### Elastic constant C11, Young's modulus and Debye temperature of crystals that contain iridium, calculated

Scope: 10 crystals that contain iridium. Quantities: elastic constant C11, Young's modulus and Debye temperature. All were calculated with PET-OMAD-S in UPET 0.3.1.

```
crystal                C11 (GPa)  Young's modulus (GPa)  elastic Debye temperature (K)
GaIr2Bi (P-6m2)           166.77                    117                         215.06
Cu6RhIr (P-6m2)           262.24                    130                         293.78
IrSb3 (Im-3)              201.86                    144                         281.51
HfIrSb (half-Heusler)     225.11                    148                         248.17
Pt6RhIr (P-6m2)           438.07                    182                         244.64
LaIr2Si2 (I4/mmm)         294.49                    253                         387.61
Co3IrSi4 (R3)             358.24                    260                         496.06
Al3NiIrRu (P4mm)          305.49                    271                         478.53
TiIr3 (Cu3Au type)        467.82                    454                         430.42
VIr3 (Cu3Au type)         528.62                    524                         461.06
```

The trend is positive. Crystals whose Young's modulus is higher usually show a higher Debye temperature. An exception: Pt6RhIr has a higher Young's modulus than Cu6RhIr (182 GPa, 130 GPa), but a lower Debye temperature (244.64 K, 293.78 K). The Debye temperature ranges from 215.06 K for GaIr2Bi to 496.06 K for Co3IrSi4.